## Density and volume per atom in a set of crystals of three elements

The table lists the density and volume per atom of 12 crystals of three elements, calculated with r2SCAN in VASP 6.6.1. The column for mean atomic mass follows from the formula of each crystal and does not depend on the calculations.

| crystal | density (g/cm³) | volume per atom (Å³) | mean atomic mass (u) |
|---|---|---|---|
| KHgI3 (cubic perovskite) | 4.8 | 42.796 | 124.1 |
| Fe2Ni4Ir3 (Imm2) | 13.9 | 12.297 | 102.6 |
| LiZnAg2 (P4/mmm) | 7.8 | 15.268 | 72.0 |
| Y3AlN (Pm-3m) | 4.7 | 21.686 | 61.5 |
| Ta3V3B8 (Cm) | 9.8 | 9.457 | 55.9 |
| CrMoSi2 (P2_1) | 6.4 | 13.188 | 51.0 |
| Zr3TiN4 (P4/mmm) | 6.8 | 11.536 | 47.2 |
| TaNbAl10 (R-3) | 4.7 | 15.958 | 45.3 |
| Rb2ZrF6 (P-3m1) | 4.0 | 17.154 | 41.8 |
| NiCuO2 (Pmmm) | 6.2 | 10.283 | 38.6 |
| Co2NiSi6 (P-3m1) | 5.1 | 12.589 | 38.3 |
| YScO3 (P3m1) | 4.9 | 12.361 | 36.4 |

The volume per atom and the density tend to move in opposite directions: a larger volume per atom usually goes with a lower density. LiZnAg2 and NiCuO2 break the pattern. The volume per atom is 15.268 Å³ for LiZnAg2 and 10.283 Å³ for NiCuO2, yet the density of LiZnAg2, 7.8 g/cm³, is higher than the 6.2 g/cm³ of NiCuO2. LiZnAg2 has the larger volume per atom, yet it is the denser of the two. This is because its atoms are heavier on average, 72.0 u against 38.6 u for NiCuO2. The density ranges from 4.0 g/cm³ for Rb2ZrF6 to 13.9 g/cm³ for Fe2Ni4Ir3. Although Fe2Ni4Ir3 and YScO3 are close in volume per atom (12.297 Å³ against 12.361 Å³), their densities are clearly apart: 13.9 g/cm³ for Fe2Ni4Ir3 and 4.9 g/cm³ for YScO3.